**Crystals of space group I4/mmm: computed Debye temperature, Young's modulus, volume per atom and elastic constant C11**

This memo covers 6 crystals of space group I4/mmm. For each one the table gives Debye temperature, Young's modulus, volume per atom and elastic constant C11, as calculated with LDA in SIESTA.

| crystal | elastic Debye temperature (K) | Young's modulus (GPa) | volume per atom (Å³) | C11 (GPa) |
|---|---|---|---|---|
| VAl3 | 725 | 261 | 14.03 | 245.40 |
| TaAl3 | 534 | 276 | 15.14 | 275.91 |
| TiH2 | 418 | 64 | 6.81 | 234.90 |
| Li3BrCl2 | 389 | 63 | 16.77 | 69.96 |
| SnPb2TeSe2 | 212 | 76 | 29.00 | 94.06 |
| Sn | 150 | 37 | 26.21 | 67.22 |

In most cases a higher elastic constant C11 goes along with a higher Debye temperature. TaAl3 goes against this: its elastic constant C11 is higher than that of VAl3 (275.91 GPa against 245.40 GPa), yet its Debye temperature is lower (534 K against 725 K).